# Crystals that contain oxygen: calculated volume per atom, density and formation energy

Below are the volume per atom, density and formation energy for 20 crystals that contain oxygen. All values come from PBEsol calculations that I ran in VASP.

```json
[
  {"crystal": "ZnSiO3 (R3c)", "volume per atom (Å³)": 8.439, "density (g/cm³)": 5.567, "formation energy (eV/atom)": -2.18},
  {"crystal": "WGeO4 (I4_1md)", "volume per atom (Å³)": 10.791, "density (g/cm³)": 8.219, "formation energy (eV/atom)": -1.77},
  {"crystal": "YAl3O6 (R-3)", "volume per atom (Å³)": 10.943, "density (g/cm³)": 4.034, "formation energy (eV/atom)": -3.25},
  {"crystal": "SrMnCO2 (Pmmm)", "volume per atom (Å³)": 11.313, "density (g/cm³)": 5.477, "formation energy (eV/atom)": -1.05},
  {"crystal": "CuWO3 (cubic perovskite)", "volume per atom (Å³)": 11.525, "density (g/cm³)": 8.512, "formation energy (eV/atom)": -1.33},
  {"crystal": "Zr2TiSiO8 (I-4m2)", "volume per atom (Å³)": 11.570, "density (g/cm³)": 4.621, "formation energy (eV/atom)": -3.26},
  {"crystal": "YbGdAl2O6 (P-3m1)", "volume per atom (Å³)": 11.631, "density (g/cm³)": 6.856, "formation energy (eV/atom)": -3.36},
  {"crystal": "YGaO3 (P6_3/mmc)", "volume per atom (Å³)": 12.285, "density (g/cm³)": 5.586, "formation energy (eV/atom)": -2.84},
  {"crystal": "MgNb2O5 (Cmcm)", "volume per atom (Å³)": 12.290, "density (g/cm³)": 4.900, "formation energy (eV/atom)": -2.61},
  {"crystal": "LaMgScO4 (Aem2)", "volume per atom (Å³)": 12.480, "density (g/cm³)": 5.173, "formation energy (eV/atom)": -3.19},
  {"crystal": "AlPb2BiO6 (Fm-3m)", "volume per atom (Å³)": 12.744, "density (g/cm³)": 9.725, "formation energy (eV/atom)": -1.49},
  {"crystal": "RbLiTa2O6 (Pmm2)", "volume per atom (Å³)": 12.761, "density (g/cm³)": 7.160, "formation energy (eV/atom)": -2.70},
  {"crystal": "Ti2SnPb3O9 (P4mm)", "volume per atom (Å³)": 12.886, "density (g/cm³)": 8.419, "formation energy (eV/atom)": -2.10},
  {"crystal": "P2TeO2 (I4/mmm)", "volume per atom (Å³)": 13.789, "density (g/cm³)": 5.336, "formation energy (eV/atom)": -0.31},
  {"crystal": "Lu2YAlO6 (P4/mmm)", "volume per atom (Å³)": 13.903, "density (g/cm³)": 6.710, "formation energy (eV/atom)": -2.47},
  {"crystal": "Ta3SnO6 (P6_3/mcm)", "volume per atom (Å³)": 13.958, "density (g/cm³)": 9.012, "formation energy (eV/atom)": -2.28},
  {"crystal": "ScTaS2O2 (R-3m)", "volume per atom (Å³)": 14.457, "density (g/cm³)": 6.165, "formation energy (eV/atom)": -1.79},
  {"crystal": "Na2TaNbO6 (Amm2)", "volume per atom (Å³)": 16.612, "density (g/cm³)": 4.157, "formation energy (eV/atom)": -2.48},
  {"crystal": "Ba3Fe2TeO5 (P4/mmm)", "volume per atom (Å³)": 17.511, "density (g/cm³)": 6.304, "formation energy (eV/atom)": -1.93},
  {"crystal": "Cd4S3O (P-43m)", "volume per atom (Å³)": 22.407, "density (g/cm³)": 5.205, "formation energy (eV/atom)": -0.68}
]
```

Of all entries, Cd4S3O shows the largest volume per atom (22.407 Å³), while ZnSiO3 shows the smallest volume per atom (8.439 Å³). Formation energy and volume per atom do not appear to be related in any obvious way here.